## The mean nearest-neighbour distance and net spin moment per atom of films with (010) faces

Below are 18 films with (010) faces with their mean nearest-neighbour distance and net spin moment per atom, each calculated with PBE using VASP 6.6.1.

| crystal | crystal structure | film | mean nearest-neighbour distance (Å) | net moment per atom (μB) |
|---|---|---|---|---|
| Ti2Al3Co(010) | – | 12 Å, Co at the surface | 2.64 | 0.01 |
| Fe3Sb4P2(010) | – | 10 Å, P at the surface | 2.36 | 0.13 |
| TiTaO4(010) | Cmmm | 6.8 Å | 1.96 | 0.16 |
| HfVO4(010) | Pc | 9.9 Å | 1.87 | 0.17 |
| CoNiB(010) | Ima2 | 7.5 Å | 2.00 | 0.28 |
| VNi2(010) | Immm | 5.3 Å | 2.49 | 0.32 |
| VO2(010) | Pnma | 5.8 Å | 1.78 | 0.33 |
| FeSb2(010) | Pnnm | 16.3 Å | 2.57 | 0.40 |
| CoNiCuSn(010) | P2_1/m | 4.3 Å | 2.48 | 0.45 |
| VCrNi4(010) | – | 7 Å, Cr at the surface | 2.46 | 0.52 |
| CoNi3Pd2(010) | Amm2 | 5.6 Å | 2.45 | 0.80 |
| NbMnP(010) | Pnma | 5.4 Å | 2.41 | 0.82 |
| FeCoB(010) | Pbcm | 10.1 Å | 2.06 | 1.07 |
| CrSb2(010) | Pnnm | 10.3 Å | 2.74 | 1.07 |
| Co2Rh(010) | Immm | 5.4 Å | 2.52 | 1.56 |
| Co4Pd(010) | Immm | 3.5 Å | 2.39 | 1.57 |
| FeCo(010) | Cmmm | 6.1 Å | 2.42 | 2.26 |
| Fe5Ni(010) | Cmmm | 12.1 Å | 2.44 | 2.31 |

Of all the crystals listed, Fe5Ni(010) has the largest net spin moment per atom (2.31 μB) and Ti2Al3Co(010) the smallest (0.01 μB). Knowing the mean nearest-neighbour distance of a crystal here tells you little about its net spin moment per atom. If we split the table, the 3 crystals that contain oxygen come to a mean net spin moment per atom of 0.22 μB, compared with 0.90 μB for the remaining ones. The mean nearest-neighbour distance of CoNi3Pd2(010) (2.45 Å) is close to that of FeCo(010) (2.42 Å), yet their net spin moment per atom differs clearly, at 0.80 μB and 2.26 μB.